For 9 crystals that contain iron, we calculated the formation energy and degree of spin polarisation near the Fermi level with PBE, using VASP. The results are collected in the table below. The mean atomic mass in the table is not a result of the calculations but follows directly from the formula.

```
crystal,formation energy (eV/atom),degree of spin polarisation (%),mean atomic mass (u)
Fe4C (P-43m),0.49,62.73,47
Y2Al3Fe (R-3m),-0.42,25.30,52
FeNi2 (cubic Laves),0.11,72.43,58
ZnFeNi2 (Pmmm),-0.12,52.28,60
FeGe (P6_3/mmc),0.37,58.48,64
FeNi6Os (C2/m),0.02,17.60,75
GaFe6Pt (P4/mmm),-0.09,42.88,75
FeCoNiPb (F-43m),0.33,64.74,95
HfFe2 (cubic Laves),-0.35,1.37,97
```

Of all entries, FeNi2 shows the highest degree of spin polarisation near the Fermi level and HfFe2 the lowest, at 72.43 % and 1.37 % respectively. The degree of spin polarisation near the Fermi level and the formation energy broadly rise together: a higher degree of spin polarisation near the Fermi level usually goes with a higher formation energy. FeNi2 runs against this trend. Its degree of spin polarisation near the Fermi level is higher than that of Fe4C (72.43 % against 62.73 %), yet its formation energy is lower (0.11 eV/atom against 0.49 eV/atom).